## The net spin moments per atom of crystals that contain phosphorus from calculation

The 13 crystals that contain phosphorus in the table were treated with r2SCAN in Quantum ESPRESSO 7.5, and their net spin moments per atom are given as calculated. Structural relaxation preceded these calculations and used PBEsol. The mean atomic mass requires no calculation, since the formula alone fixes it.

```
crystal     structure  mean atomic mass (u)  net moment per atom (μB)
Mn3NiP         P4/mmm                 50.90                     2.244
CrP       zinc blende                 41.48                     1.500
CrP         rock salt                 41.48                     1.468
CrP          P6_3/mmc                 41.48                     1.444
Mn3P4            Immm                 41.24                     1.255
MnCoP           P-62m                 48.28                     1.072
LaMnPO         P4/nmm                 60.21                     0.824
MnP4           I4/mmm                 35.77                     0.496
Ni3P2O8        P2_1/c                 28.16                     0.462
LaCo2P2        I4/mmm                 63.74                     0.248
SrCo2P2        I4/mmm                 53.49                     0.198
BaMoP2O8        P-3m1                 35.27                     0.167
FeP              Pnma                 43.41                     0.000
```

Knowing the mean atomic mass of a crystal in this set says little about its net spin moment per atom. The smallest net spin moment per atom, 0.000 μB, belongs to FeP, and the largest, 2.244 μB, to Mn3NiP. Averaged over the 3 crystals that contain chromium, the net spin moment per atom is 1.471 μB, against 0.697 μB for the rest.